The Grüneisen parameter, heat capacity at 300 K and bulk modulus of crystals of space group P4/mmm that contain sulfur

Calculations with PET-OMAD-S in UPET 0.3.1 provide the Grüneisen parameter, heat capacity at 300 K and bulk modulus of the 10 crystals of space group P4/mmm that contain sulfur gathered in the table below.

```
crystal,Grüneisen parameter at 300 K,isobaric heat capacity at 300 K (J/(K·mol of atoms)),bulk modulus (GPa)
Y2SeS,1.621,23.7,95.19
Mg2SeS,1.848,23.9,69.19
SrCaS2,1.489,23.9,56.12
Ca2SeS,1.535,24.0,53.88
Sr2SeS,1.380,24.4,48.72
Cd3SnS4,2.043,24.7,71.81
BaCaS2,2.306,24.9,50.96
Ca2TeS,2.217,24.9,46.78
Ba2SeS,1.664,24.9,39.90
Sr2TeS,1.993,25.0,45.23
```

The bulk moduli range from 39.90 GPa for Ba2SeS up to 95.19 GPa for Y2SeS. A tendency can be seen between the two properties, in that a higher bulk modulus usually comes with a lower heat capacity at 300 K. Compare Cd3SnS4 and SrCaS2. Although the bulk modulus of Cd3SnS4 is higher (71.81 GPa against 56.12 GPa), its heat capacity at 300 K (24.7 J/(K·mol of atoms)) is higher than the 23.9 J/(K·mol of atoms) of SrCaS2. The series Mg2SeS 69.19 GPa, Ca2SeS 53.88 GPa, Sr2SeS 48.72 GPa, Ba2SeS 39.90 GPa differs only in one element, taken from successively lower rows of the same group, and the bulk modulus drops at every step.